Calculated distance to the site's neighbours, maximum atomic spin moment and density of states near the Fermi level of point defects in crystals that contain iron

Calculations with TPSS, run in VASP, supplied the distance to the site's neighbours, maximum atomic spin moment and density of states near the Fermi level of the 6 point defects in crystals that contain iron collected in the table below.

```
crystal  crystal structure    defect  mean distance to neighbours (Å)  max. spin moment of an atom (μB)  DOS within 0.4 eV of the Fermi level (states/eV per atom)
MnFePt6             P4/mmm  16.7% Ag                             2.79                              3.90                                                      0.756
Fe2P                P4/nmm    25% Mn                             2.32                              2.89                                                      0.823
Fe11Si5              Pm-3m    20% Sb                             2.52                              2.70                                                      0.760
FeCo             CsCl type  12.5% Sc                             2.54                              2.63                                                      0.705
Fe                     bcc  12.5% Zn                             2.46                              2.33                                                      0.726
Mn6FeCu               Pm-3  16.7% Hf                             2.68                              1.31                                                      1.173
```

In this set of crystals, the maximum atomic spin moment does not appear to depend in any clear way on the density of states near the Fermi level. At one end of the range stands MnFePt6 with 16.7% Ag, whose maximum atomic spin moment of 3.90 μB is the largest here. At the other end is Mn6FeCu with 16.7% Hf, with 1.31 μB. A near tie in density of states near the Fermi level (0.756 states/eV per atom for MnFePt6 with 16.7% Ag, 0.760 states/eV per atom for Fe11Si5 with 20% Sb) does not carry over to the maximum atomic spin moment, which is 3.90 μB for MnFePt6 with 16.7% Ag and 2.70 μB for Fe11Si5 with 20% Sb.